Worked example: lattice parameter a and band gap of crystals of space group I-42m that contain selenium

Here we look at 11 crystals of space group I-42m that contain selenium. Their lattice parameter a and band gap were calculated with LDA, using CP2K, and are collected in the table.

| crystal | a (Å) | band gap (eV) |
|---|---|---|
| Cs2GaInSe4 | 8.37 | 1.8 |
| MgCd2HgSe4 | 6.01 | 0.5 |
| Rb2GaInSe4 | 8.07 | 1.9 |
| GaCd2AgSe4 | 5.95 | 0.2 |
| Cu2ZnSnSe4 | 5.61 | 0.0 |
| GaInCu2Se4 | 5.65 | 0.0 |
| GaInTl2Se4 | 7.88 | 0.2 |
| CdCu2SnSe4 | 5.76 | 0.0 |
| Cu2HgSnSe4 | 5.77 | 0.0 |
| GaIn3Se4 | 7.83 | 0.0 |
| K2GaInSe4 | 7.83 | 1.8 |

Of the crystals in the table, Cs2GaInSe4 has the largest lattice parameter a, 8.37 Å, and Cu2ZnSnSe4 the smallest, 5.61 Å. Crystals with a larger band gap mostly have a larger lattice parameter a as well. Check GaCd2AgSe4 and GaIn3Se4 for yourself. GaCd2AgSe4 has the larger band gap (0.2 eV, against 0.0 eV for GaIn3Se4), yet its lattice parameter a (5.95 Å) is smaller than that of GaIn3Se4 (7.83 Å).

Calculated band gaps from LDA are generally smaller than measured band gaps.